# Table of static permittivity, effective hole mass and elastic constant C44 for crystals of space group Im-3m

Calculated static permittivity, effective hole mass and elastic constant C44 for 6 crystals of space group Im-3m. Method PBEsol, program VASP.

```
crystal,static relative permittivity,hole mass (mₑ),C44 (GPa)
K4Br3Cl,11,1.02,6.16
Cs3RbCl4,9,1.22,8.96
Cs3RbBr4,9,1.33,8.17
Rb4Br3Cl,9,1.06,7.63
Cs3RbI4,8,1.02,6.93
Cs4ZnCl6,6,2.65,9.40
```

In most rows a higher elastic constant C44 goes with a larger effective hole mass. Counterexample: elastic constant C44 of Cs3RbCl4 is higher than that of Cs3RbBr4 (8.96 GPa, 8.17 GPa), yet the effective hole mass of Cs3RbCl4 is smaller (1.22 mₑ, 1.33 mₑ). Cs3RbCl4 8.96 GPa, Cs3RbBr4 8.17 GPa, Cs3RbI4 6.93 GPa. Elastic constant C44 decreases with each step down the group. Crystals that contain bromine: 3, mean elastic constant C44 7.32 GPa. All others: mean 8.43 GPa. Of all entries, Cs4ZnCl6 has the highest elastic constant C44 and K4Br3Cl the lowest (9.40 GPa and 6.16 GPa).